# Calculated mean nearest-neighbour distance and density of crystals that contain oxygen

The following 14 crystals that contain oxygen were calculated with SevenNet-0+D3(BJ) in SevenNet, and the table gives their mean nearest-neighbour distance and density. Do not count the mean atomic mass among the results. You can work it out from the formula.

```
crystal,mean nearest-neighbour distance (Å),density (g/cm³),mean atomic mass (u)
BaSrZrTiO6 (P4/n),2.1457,5.636,46.00
Li2GeO3 (Cmc2_1),1.8148,3.485,22.42
HfTiO4 (I-4m2),1.9888,6.273,48.39
NaCeTi2O6 (Fm-3m),2.0933,5.097,35.48
BaSnP2O8 (C2/m),1.6885,4.309,37.16
SiO2 (rutile),1.7692,4.205,20.03
Sr2ZrPbO6 (Amm2),2.1927,6.280,56.97
Al2AsNO8 (P222),1.6098,2.580,22.57
RbKNiO2 (Cmcm),2.1424,3.387,43.05
Zr2TeO3 (Pmm2),2.1688,5.057,59.67
H2O (I4_1/amd),0.9910,1.607,6.00
CdH2O2 (P3m1),1.2277,4.516,29.28
ZrSi2O6 (C222),1.6643,2.573,27.04
ZnBe3SeO3 (Pm),1.7351,4.101,27.42
```

- In this set, Sr2ZrPbO6 has the largest mean nearest-neighbour distance: 2.1927 Å. H2O lies at the other end, with 0.9910 Å.
- Now compare mean atomic mass and mean nearest-neighbour distance. Crystals with a higher mean atomic mass mostly have a larger mean nearest-neighbour distance as well. This is a tendency, not a strict rule.
- The trend does not hold for every pair. Compare CdH2O2 with SiO2. The mean atomic mass of CdH2O2 is 29.28 u, that of SiO2 is 20.03 u. But the mean nearest-neighbour distance of CdH2O2 is smaller, at 1.2277 Å against 1.7692 Å.
- Another exception is BaSnP2O8 compared with Li2GeO3. The mean atomic mass of BaSnP2O8 is higher (37.16 u vs. 22.42 u). Its mean nearest-neighbour distance, however, is smaller (1.6885 Å vs. 1.8148 Å).